## Crystals that contain nickel: density, formation energy and Fermi velocity

Each row of the table is one of 13 crystals that contain nickel, and the columns give the density, formation energy and Fermi velocity. These numbers were not measured but calculated, with PBE in VASP. It is good to know that volumes from PBE tend to be slightly larger than measured values. As a result, the densities come out slightly too low.

| crystal | structure | density (g/cm³) | formation energy (eV/atom) | mean Fermi velocity (×10⁵ m/s) |
|---|---|---|---|---|
| NiCuIr2 | P-6m2 | 15.79 | 0.095 | 2.255 |
| CoNi2Mo | F-43m | 9.42 | 0.083 | 1.832 |
| ZrHfAlNi | F-43m | 8.39 | 0.027 | 1.990 |
| FeNi3 | Fm-3m | 8.60 | 0.022 | 2.497 |
| CoNi2Pt | R-3m | 12.43 | 0.011 | 3.036 |
| FeCoNi2 | P4/mmm | 8.71 | -0.064 | 3.226 |
| Fe2NiPt | P2/m | 11.89 | -0.076 | 3.088 |
| Fe2NiPt | C2/m | 11.89 | -0.080 | 3.111 |
| ZnNi2Cu | Heusler | 8.73 | -0.118 | 5.721 |
| NiCuSb2 | P-3m1 | 8.08 | -0.148 | 7.112 |
| Ni2PdSn | F-43m | 9.87 | -0.188 | 5.026 |
| AlNiPt | P3m1 | 11.31 | -0.442 | 4.470 |
| ZrNiSi2 | P4/mmm | 5.85 | -0.481 | 4.720 |

Of all the crystals in the table, NiCuIr2 has the highest formation energy, at 0.095 eV/atom, and ZrNiSi2 has the lowest formation energy, at -0.481 eV/atom. As a rule, crystals with a higher formation energy have a lower Fermi velocity, though the rule does not hold in every case. ZnNi2Cu does not follow this pattern. Its formation energy of -0.118 eV/atom is higher than the -0.442 eV/atom of AlNiPt, yet its Fermi velocity, 5.721 ×10⁵ m/s, is higher than that of AlNiPt (4.470 ×10⁵ m/s).